The effective hole mass, effective electron mass and minimum direct gap shown below were not measured but calculated, with vdW-DF in SIESTA 5.4.2, for 9 crystals of four elements. The structures used here were not relaxed with the same method but had been relaxed beforehand with PBE. We should keep in mind that the mean atomic mass is fixed by the formula and is therefore not a calculated result.

```
crystal	structure	mean atomic mass (u)	hole mass (mₑ)	electron mass (mₑ)	minimum direct gap (eV)
Zn3Ge3P4Cl4	Imm2	49	0.537	0.3	0.4
SnPb4SeS4	I4mm	115	0.215	0.2	0.5
CuAgHgI4	P222	126	0.641	0.2	0.8
Li2SbH2Cl	Pm	29	0.476	0.1	0.8
Y4MgZnSe8	F-43m	77	0.447	0.2	0.9
Sr2ZrPbO6	Amm2	57	1.874	0.3	1.0
LiTa2AgO6	Cmmm	57	0.905	0.4	1.7
MgCdGe2O6	R3	38	2.408	0.3	2.4
La2YScO6	P3m1	51	2.857	1.4	3.7
```

Of all the crystals listed, La2YScO6 has the largest effective hole mass (2.857 mₑ) and SnPb4SeS4 the smallest (0.215 mₑ). As a rule of thumb for this table, a larger minimum direct gap mostly comes with a larger effective hole mass, even if not every pair of crystals follows it. Not every pair follows the trend, however. Y4MgZnSe8 has a larger minimum direct gap than Zn3Ge3P4Cl4, with 0.9 eV compared with 0.4 eV, but its effective hole mass of 0.447 mₑ is smaller than the 0.537 mₑ of Zn3Ge3P4Cl4. It can also help to split the table into groups. The 4 crystals that contain oxygen have a mean effective hole mass of 2.011 mₑ, while the rest have a mean of 0.463 mₑ.